We calculated volume per atom and minimum direct gap for 8 crystals that contain hydrogen with PBEsol+D3(BJ), using VASP. The table gives the results.

| crystal | structure | volume per atom (Å³) | minimum direct gap (eV) |
|---|---|---|---|
| SrAlSiH | P3m1 | 17.572 | 1.306 |
| NaHS | R3m | 15.531 | 3.353 |
| NaHS | P2_1/m | 15.526 | 3.347 |
| NaHS | Pbcm | 15.409 | 3.190 |
| KCdHCO3 | P-6m2 | 12.902 | 1.404 |
| MgAl2H8 | P-3m1 | 11.534 | 4.792 |
| NaAlH4 | I4_1/a | 10.269 | 4.402 |
| LiHO | P4/nmm | 7.948 | 4.334 |

The volume per atom is largest for SrAlSiH, at 17.572 Å³, and smallest for LiHO, at 7.948 Å³. A larger minimum direct gap generally goes with a smaller volume per atom in this set. The trend does not hold for NaHS (R3m) and KCdHCO3. With 3.353 eV against 1.404 eV, the minimum direct gap of NaHS (R3m) is larger, while its volume per atom, 15.531 Å³ against 12.902 Å³, is larger. Averaged over the 3 crystals that contain sulfur, the volume per atom is 15.489 Å³. For the rest it is 12.045 Å³.